**Computed Fermi velocity and density of states near the Fermi level for a set of crystals of space group P4/mmm**

Calculations with PBE, carried out in FLEUR MaX-R8.1, gave the Fermi velocity and density of states near the Fermi level of 14 crystals of space group P4/mmm shown in the table. Structural relaxation had been carried out beforehand with PBEsol, and those structures were used without change. The mean atomic mass was not calculated but followed directly from the formula of each crystal.

| crystal | mean atomic mass (u) | mean Fermi velocity (×10⁵ m/s) | DOS within 0.2 eV of the Fermi level (states/eV per atom) |
|---|---|---|---|
| Al2CuPt | 78.1 | 10.2 | 0.2 |
| NaAs | 49.0 | 11.1 | 0.3 |
| Al3Ru | 45.5 | 7.1 | 0.3 |
| SrIn2Ag | 106.3 | 7.0 | 0.4 |
| Al2CuIr | 77.4 | 6.9 | 0.4 |
| AgSe3 | 86.2 | 10.8 | 0.4 |
| GaAlP2 | 39.7 | 5.9 | 0.5 |
| BiSb | 165.4 | 14.0 | 0.5 |
| NiCu3 | 62.3 | 5.0 | 0.6 |
| Ta2Cu | 141.8 | 4.7 | 0.6 |
| CeHfN2 | 86.7 | 4.1 | 0.7 |
| Ga2FeCo | 63.6 | 2.7 | 0.7 |
| TiZn2Ni | 59.3 | 3.3 | 0.9 |
| Ti2ZnPd | 66.9 | 2.7 | 1.0 |

On the whole, the density of states near the Fermi level and the Fermi velocity moved in opposite directions: crystals whose density of states near the Fermi level was higher mostly had a lower Fermi velocity. An exception was BiSb, whose density of states near the Fermi level of 0.5 states/eV per atom exceeded the 0.3 states/eV per atom of Al3Ru, while its Fermi velocity of 14.0 ×10⁵ m/s was higher than the 7.1 ×10⁵ m/s of Al3Ru.